Using PBE in GPAW, we calculated the band gaps of 15 crystals that contain potassium, which the table below summarizes. No calculation enters the mean atomic mass, which is fixed by the chemical formula.

```
crystal             mean atomic mass (u)  band gap (eV)
KCo2Hg9 (P6/mmm)                     164          0.000
KLuTeSe (Pmm2)                       105          1.802
KMnBi (P4/nmm)                       101          0.565
K2SnTe3 (Cmce)                        97          0.981
K8Ag2Au2BiSb3 (Cm)                    94          1.076
KTi2BiSe6 (P4/mmm)                    82          0.000
K5Sr2Sb3 (I4/mmm)                     74          0.500
KCu4As2 (R-3m)                        63          0.000
KTaSO2 (P4mm)                         57          2.254
K2Zn3P2Br2 (Ima2)                     55          2.094
KNb2BiO6 (Pmm2)                       53          0.000
RbK3SeS4 (R3m)                        46          1.357
K5AgS3 (P-62m)                        44          1.143
K4BiPO5 (Amm2)                        43          0.000
KLaTi2O6 (Pmm2)                       37          2.159
```

For the 5 crystals that contain bismuth, the mean band gap is 0.328 eV. The remaining crystals average 1.229 eV. In this table, the band gap and the mean atomic mass vary largely independently of each other. PBE usually gives band gaps smaller than measured values.